**Point defects in crystals that contain selenium and their distance to the site's neighbours and density of states near the Fermi level**

The table lists the distance to the site's neighbours and density of states near the Fermi level of 6 point defects in crystals that contain selenium. All values were calculated with r2SCAN in the unnamed plane-wave code.

```
crystal	crystal structure	defect	mean distance to neighbours (Å)	DOS within 0.4 eV of the Fermi level (states/eV per atom)
Cu3AsSe4	I-42m	P-doped, cell of 32 atoms	2.24	0.354
Ni3Se4	C2/m	Br-doped, cell of 28 atoms	2.58	0.624
BiAsSe	Pnma	Te-doped, cell of 24 atoms	2.86	0.191
PdSe2	Pa-3	Sn-doped, cell of 24 atoms	2.86	0.558
HfPtTe2Se2	–	Zr-doped, sheet, cell of 36 atoms	2.96	0.174
Mg4CdTe4Se	R-3m	6.25% Sb	3.04	0.094
```

The distance to the site's neighbours and the density of states near the Fermi level tend to move in opposite directions. A larger distance to the site's neighbours mostly goes with a lower density of states near the Fermi level. One exception is Br-doped Ni3Se4. It has a larger distance to the site's neighbours than P-doped Cu3AsSe4 (2.58 Å against 2.24 Å), but a higher density of states near the Fermi level (0.624 states/eV per atom against 0.354 states/eV per atom). The distance to the site's neighbours ranges from 2.24 Å for P-doped Cu3AsSe4 to 3.04 Å for Mg4CdTe4Se with 6.25% Sb.